Table entries give the band gaps for 11 crystals that contain calcium. These values come from PBEsol calculations carried out in Quantum ESPRESSO 7.5. The geometries used here come from an earlier relaxation with PBE. Mean atomic masses are taken from the formula of each crystal.

```
crystal,band gap (eV),mean atomic mass (u)
CaLiMg2 (P4/mmm),0.00,24
Ca2VCoO6 (P4/mmm),0.00,29
CaZrSi2Ge2 (Imm2),0.00,55
Ca2TiCrO6 (P4/mmm),0.00,28
SrCa (P4/mmm),0.00,64
CaZn2HgS4 (P3m1),0.84,62
CaRh2O4 (spinel),1.11,44
SrCaTeS (R3m),1.44,72
CaLaAlO4 (I4mm),2.97,39
CaSnB2O6 (R-3),3.61,28
CaCdF4 (R-3m),4.08,38
```

There is no discernible relation between the band gap and the mean atomic mass in these data. Not all of these crystals are necessarily possible to make. Calculations of this kind cannot show this, and some crystals exist only on paper.